### Calculated maximum atomic spin moment and gap between filled and empty levels of point defects in crystals that contain sodium

We collect here the maximum atomic spin moment and gap between filled and empty levels of 8 point defects in crystals that contain sodium. Each value was computed with HSEsol using the unnamed plane-wave code. The geometries used here come from an earlier relaxation with r2SCAN.

| crystal | crystal structure | defect | max. spin moment of an atom (μB) | gap between filled and empty levels (eV) |
|---|---|---|---|---|
| NaLiNb2O6 | R3 | Li vacancy, cell of 39 atoms | 0.1 | 0.000 |
| NaMgBO3 | C2/c | Pb-doped, cell of 36 atoms | 0.2 | 1.419 |
| NaTi2BiO6 | R3 | Sb-doped, cell of 40 atoms | 0.2 | 0.263 |
| Na2CO3 | C2/m | 12.5% B | 0.3 | 1.442 |
| NaReO4 | I4_1/a | 6.25% N | 0.5 | 1.834 |
| K3NaSe2O8 | P-3m1 | Nb-doped, cell of 42 atoms | 0.6 | 0.000 |
| KNaSe | half-Heusler | P-doped, cell of 24 atoms | 0.7 | 0.000 |
| Na2NiO2 | Immm | Ni vacancy, cell of 34 atoms | 0.8 | 1.582 |

The table shows no clear relation between the gap between filled and empty levels and the maximum atomic spin moment.